The following table gives the density and maximum atomic spin moment of 11 crystals of space group Pmmm. Every value in it was calculated with PBEsol in SIESTA 5.4.2.

| crystal | density (g/cm³) | max. spin moment of an atom (μB) |
|---|---|---|
| TiCoCu2 | 8.214 | 0.428 |
| Ni3Cu | 9.451 | 0.546 |
| Ni3Pt | 13.171 | 0.689 |
| Ni3Pd | 10.176 | 0.710 |
| HfV3O8 | 6.099 | 1.098 |
| HfNbV2O8 | 6.338 | 1.346 |
| CoPdPtRu | 14.261 | 1.619 |
| CoCu2Pt | 12.954 | 1.710 |
| SrCaCo2O5 | 5.180 | 2.101 |
| Mn2CoNi | 8.915 | 2.212 |
| MnCoNiPt | 12.818 | 2.949 |

Of the crystals in the table, CoPdPtRu has the highest density (14.261 g/cm³) and SrCaCo2O5 the lowest (5.180 g/cm³). Here maximum atomic spin moment and density do not follow each other in any obvious way. Of the crystals in the table, 4 contain platinum. Their mean density is 13.301 g/cm³, against 7.768 g/cm³ for the remaining ones.